# Maximum zone-centre phonon frequency without LO shift and mean nearest-neighbour distance across crystals of space group P6/mmm

What follows is a table of 8 crystals of space group P6/mmm, each given with its maximum zone-centre phonon frequency without LO shift and mean nearest-neighbour distance. None of these figures was measured: they come from calculations with SevenNet-0, carried out in SevenNet.

```
crystal     max. phonon at Γ, no LO shift (cm⁻¹)  mean nearest-neighbour distance (Å)
LaH2F                                    1177.48                                 2.38
ThCu2H2                                  1045.26                                 2.11
ThAu2                                     121.25                                 2.97
BaSi2                                     251.99                                 2.78
BaHfAl6Ni4                                477.09                                 2.58
Pb2Bi                                      55.58                                 3.33
NbFe6Pb6                                  175.94                                 2.80
SrTiRu6Si4                                486.59                                 2.53
```

Of all the entries, LaH2F shows the highest maximum zone-centre phonon frequency without LO shift and Pb2Bi the lowest: 1177.48 cm⁻¹ against 55.58 cm⁻¹. The table points to an inverse tendency: the mean nearest-neighbour distance mostly declines as the maximum zone-centre phonon frequency without LO shift grows. One departure from the rule concerns LaH2F and ThCu2H2. Although LaH2F has the higher maximum zone-centre phonon frequency without LO shift (1177.48 cm⁻¹, compared with 1045.26 cm⁻¹), its mean nearest-neighbour distance of 2.38 Å is larger than the 2.11 Å of ThCu2H2.